This table covers 7 crystals of space group Amm2 that contain sulfur. The lattice parameter b and mean nearest-neighbour distance shown for each were computed with MACE-MPA-0+D3(BJ), and the runs were done in MACE 0.3.16.

| crystal | b (Å) | mean nearest-neighbour distance (Å) |
|---|---|---|
| Zr2HfTiS8 | 9.9782 | 2.43 |
| Zr3HfS8 | 8.7427 | 2.53 |
| Zn2Cd2Te2SeS | 8.5576 | 2.52 |
| Mg3ZnSeS3 | 7.9826 | 2.40 |
| Mg2Zn2SeS3 | 7.8939 | 2.39 |
| MgZn3SeS3 | 7.8134 | 2.35 |
| Zn4SeS3 | 7.7163 | 2.35 |

Crystals with a larger lattice parameter b mostly have a larger mean nearest-neighbour distance as well, though the trend is not strict. Compare Zr2HfTiS8 and Zr3HfS8. The lattice parameter b is larger for Zr2HfTiS8 (9.9782 Å against 8.7427 Å), but the mean nearest-neighbour distance of Zr2HfTiS8 is smaller (2.43 Å against 2.53 Å), contrary to the trend.

Not every crystal here is known to be makeable. Calculations like these cannot show that, and some of the crystals exist only on paper.